# Defect formation energy, maximum shift of a host atom and outward shift of the neighbours of zinc vacancies in crystals that contain sulfur

For 15 zinc vacancies in crystals that contain sulfur I calculated the defect formation energy, maximum shift of a host atom and outward shift of the neighbours with PET-OMat-S, using UPET. The results are in the table.

```
crystal     crystal structure                                                                  defect  defect formation energy (eV)  max. shift of a host atom (Å)  mean outward shift of neighbours (Å)
Zn6TeSe3S2                 Pm                              Zn vacancy (site 1 of 6), cell of 23 atoms                          2.60                           0.20                                  -0.1
Zn4SeS3                  P3m1                              Zn vacancy (site 2 of 4), cell of 31 atoms                          3.46                           0.22                                  -0.1
ZnCd2S3                  Imm2                                            Zn vacancy, cell of 29 atoms                          4.22                           0.12                                   0.0
Zn3SeS2                   R3m                              Zn vacancy (site 1 of 6), cell of 35 atoms                          3.47                           0.17                                   0.0
ZnS                  wurtzite  Zn vacancy, −0.5% biaxial strain in the (0001) plane, cell of 35 atoms                          4.04                           0.05                                   0.0
Mg3Zn5S8                   Pm                              Zn vacancy (site 5 of 5), cell of 31 atoms                          4.03                           0.21                                   0.1
Zn2CdHgS4                P3m1                              Zn vacancy (site 2 of 2), cell of 31 atoms                          3.74                           0.21                                   0.0
Mg3Zn3SeS5               P3m1                              Zn vacancy (next to 4 S), cell of 35 atoms                          3.90                           0.10                                   0.0
Zn5Te2Se2S                R3m                             Zn vacancy (next to 4 Te), cell of 29 atoms                          1.66                           0.24                                  -0.2
Zn6Se5S                    Cm                              Zn vacancy (site 4 of 6), cell of 23 atoms                          3.23                           0.12                                  -0.1
Zn2CdS3                  P3m1                              Zn vacancy (site 1 of 2), cell of 23 atoms                          3.98                           0.20                                   0.0
Zn4Te2SeS                P3m1                     Zn vacancy (next to 3 S and 1 Te), cell of 31 atoms                          2.18                           0.25                                   0.0
Mg2Zn3SeS4                R3m                              Zn vacancy (site 3 of 3), cell of 39 atoms                          3.68                           0.09                                   0.0
MgZnCdS3                 P3m1                                            Zn vacancy, cell of 23 atoms                          4.05                           0.17                                   0.1
CdZnS2                    R3m                                            Zn vacancy, cell of 27 atoms                          4.08                           0.16                                   0.1
```

The defect formation energy ranged from 1.66 eV for the Zn vacancy in Zn5Te2Se2S up to 4.22 eV for the Zn vacancy in ZnCd2S3. There was a general tendency for a larger outward shift of the neighbours to go with a higher defect formation energy. This did not hold for the Zn vacancy in Mg3Zn5S8 compared with the Zn vacancy in ZnCd2S3. With a larger outward shift of the neighbours of 0.1 Å against 0.0 Å, the Zn vacancy in Mg3Zn5S8 still had a lower defect formation energy, 4.03 eV against 4.22 eV. Another exception was the Zn vacancy in Zn4Te2SeS. Its outward shift of the neighbours of 0.0 Å was larger than the -0.1 Å of the Zn vacancy in Zn4SeS3, but its defect formation energy, 2.18 eV, was lower than the 3.46 eV of the Zn vacancy in Zn4SeS3. For the 3 crystals that contain tellurium, the defect formation energy averaged 2.15 eV, compared with 3.82 eV for the remaining ones.